### Crystals of space group Pm-3m that contain chlorine: calculated lattice parameter a, heat capacity at 300 K and Debye temperature

We used UPET with PET-OMAD-S to calculate the lattice parameter a, heat capacity at 300 K and Debye temperature of 11 crystals of space group Pm-3m that contain chlorine, and the table summarizes what came out.

| crystal | a (Å) | isobaric heat capacity at 300 K (J/(K·mol of atoms)) | elastic Debye temperature (K) |
|---|---|---|---|
| Li4BrCl3 | 5.165 | 24.6 | 369.3 |
| NaAg3Cl4 | 5.472 | 25.1 | 181.9 |
| Na4BrCl3 | 5.700 | 25.6 | 280.0 |
| KNa3Cl4 | 5.818 | 25.9 | 284.0 |
| Na4Br3Cl | 5.862 | 25.8 | 232.5 |
| K4H3Cl | 5.914 | 21.4 | 288.9 |
| K4BrCl3 | 6.329 | 25.9 | 212.8 |
| CsK3Cl4 | 6.471 | 25.8 | 195.0 |
| Rb3KCl4 | 6.479 | 25.9 | 184.8 |
| Rb4BrCl3 | 6.628 | 26.1 | 163.2 |
| Rb4Br3Cl | 6.778 | 26.4 | 146.5 |

Across the table, the Debye temperature ranges from 146.5 K for Rb4Br3Cl to 369.3 K for Li4BrCl3. The lattice parameter a and the Debye temperature broadly move in opposite directions: a larger lattice parameter a usually comes with a lower Debye temperature. K4H3Cl and NaAg3Cl4 run against this tendency. Although the lattice parameter a of K4H3Cl is larger, 5.914 Å as against 5.472 Å, its Debye temperature (288.9 K) is higher than that of NaAg3Cl4 (181.9 K).